## Point defects in crystals that contain zirconium: maximum shift of a host atom, outward shift of the neighbours and defect formation energy

UPET calculations with PET-OMat-S gave the maximum shift of a host atom, outward shift of the neighbours and defect formation energy of the 8 point defects in crystals that contain zirconium set out in the table.

| crystal | crystal structure | defect | max. shift of a host atom (Å) | mean outward shift of neighbours (Å) | defect formation energy (eV) |
|---|---|---|---|---|---|
| ZrNbN2 | P-6m2 | Nb-on-Zr antisite, cell of 36 atoms | 0.03 | -0.03 | 1.353 |
| Zr3Au | Pm-3n | Au-on-Zr antisite, cell of 32 atoms | 0.05 | -0.01 | 1.242 |
| ZrHf2TiN4 | Pmm2 | N vacancy (site 1 of 4), cell of 31 atoms | 0.04 | 0.03 | 3.620 |
| ZrHfTiN3 | P2/m | Zr-on-Ti antisite (site 2 of 2), cell of 24 atoms | 0.05 | 0.05 | -0.052 |
| Zr3Si3N8 | R3 | Zr vacancy, cell of 27 atoms | 0.28 | 0.05 | 10.568 |
| ZrRu | CsCl type | Zr-on-Ru antisite, cell of 32 atoms | 0.05 | 0.05 | 1.166 |
| ZrCuSiAs | P4/nmm | As-on-Cu antisite, cell of 32 atoms | 0.23 | 0.10 | 2.120 |
| ZrPtSi2 | Pmma | Zr-on-Pt antisite, cell of 32 atoms | 1.10 | 0.21 | 0.721 |

For outward shift of the neighbours, the extremes are the Zr-on-Pt antisite in ZrPtSi2 at 0.21 Å and the Nb-on-Zr antisite in ZrNbN2 at -0.03 Å, the former being the largest and the latter the smallest in the set. By and large, the outward shift of the neighbours rises with the maximum shift of a host atom. Crystals whose maximum shift of a host atom is larger tend to have an outward shift of the neighbours that is larger. Compare the Au-on-Zr antisite in Zr3Au and the N vacancy in ZrHf2TiN4. Although the Au-on-Zr antisite in Zr3Au has the larger maximum shift of a host atom (0.05 Å, with 0.04 Å for the N vacancy in ZrHf2TiN4), its outward shift of the neighbours is smaller, at -0.01 Å against 0.03 Å. The energies listed are for neutral defects, referenced to the pure elements for the atoms added or removed.